For 8 crystals that contain tungsten, the mean nearest-neighbour distance and density were calculated with PBE+D3(BJ) using VASP 6.6.1, and the results are collected in the following table.

| crystal | structure | mean nearest-neighbour distance (Å) | density (g/cm³) |
|---|---|---|---|
| W4Te5Se3 | Pm | 2.6632 | 9.7 |
| NbW3Te6Se2 | Pm | 2.6589 | 9.2 |
| WMoTe2Se2 | P2_1/m | 2.6222 | 8.4 |
| NbW3Te2Se6 | P3m1 | 2.5841 | 9.0 |
| VWAs2Cl2 | P-6m2 | 2.5471 | 7.3 |
| NbWSe4 | Pm | 2.5468 | 8.1 |
| WMoTeSeS2 | P3m1 | 2.4846 | 7.9 |
| TiReWMoS8 | Pmm2 | 2.3905 | 6.2 |

Where the density is higher, the mean nearest-neighbour distance is mostly larger too. NbW3Te2Se6 and WMoTe2Se2 run against this tendency: the density of NbW3Te2Se6 is higher (9.0 g/cm³ against 8.4 g/cm³), yet its mean nearest-neighbour distance is smaller (2.5841 Å against 2.6222 Å). Of all the entries, W4Te5Se3 reaches the largest mean nearest-neighbour distance and TiReWMoS8 the smallest mean nearest-neighbour distance, at 2.6632 Å and 2.3905 Å respectively.